## Point defects in crystals that contain lithium: outward shift of the neighbours, defect formation energy and maximum shift of a host atom

The table lists the outward shift of the neighbours, defect formation energy and maximum shift of a host atom of 6 point defects in crystals that contain lithium, calculated with PET-OMat-S in UPET.

| crystal | crystal structure | defect | mean outward shift of neighbours (Å) | defect formation energy (eV) | max. shift of a host atom (Å) |
|---|---|---|---|---|---|
| LiTaO3 | R3c | Ta-on-Li antisite, cell of 40 atoms | -0.015 | 3.65 | 0.14 |
| Li2TaNbO6 | R3 | Li-on-Nb antisite, cell of 40 atoms | 0.084 | 11.21 | 0.28 |
| LiMnPd2 | Heusler | Pd vacancy, cell of 31 atoms | -0.062 | 1.65 | 0.07 |
| LiMnAs | P4/nmm | Li-on-Mn antisite, cell of 24 atoms | 0.101 | -0.75 | 0.10 |
| NaLiNb2O6 | R3 | Li-on-Na antisite, cell of 40 atoms | -0.084 | -0.25 | 0.14 |
| CaLiN | Pnma | Ca-on-Li antisite, cell of 24 atoms | 0.094 | 1.41 | 0.22 |

The outward shift of the neighbours and the maximum shift of a host atom show no consistent connection here. Range of the outward shift of the neighbours: from -0.084 Å for the Li-on-Na antisite in NaLiNb2O6 to 0.101 Å for the Li-on-Mn antisite in LiMnAs.

Neutral defects only. The reference for exchanged atoms is the pure elements.